Using SIESTA with WC, we calculated the effective electron masses of 12 crystals of three elements. The table summarizes the values. The structures used here come from an earlier relaxation with LDA. The mean atomic mass in the table is not a result of the calculations. It follows directly from the formula.

```
crystal,structure,electron mass (mₑ),mean atomic mass (u)
Hf3SnO8,P-4m2,0.4,65
ZrHf3O8,P-4m2,0.9,63
Hf3TiO8,P-4m2,1.2,59
LuAlO3,R-3,0.5,50
ScInN2,I4_1/amd,0.2,47
ScInN2,Pna2_1,0.5,47
ScInN2,C2/m,0.4,47
LaAlO3,R-3,2.2,43
Ga3InO6,R3,0.2,42
MgZn3O4,P3m1,0.2,36
AlGaO3,R3c,0.3,29
ScAlO3,R-3,2.5,24
```

Of the crystals in the table, 4 contain aluminium. Their mean effective electron mass is 1.4 mₑ, while the remaining crystals average 0.5 mₑ. The effective electron mass does not follow the mean atomic mass in any clear way across this set.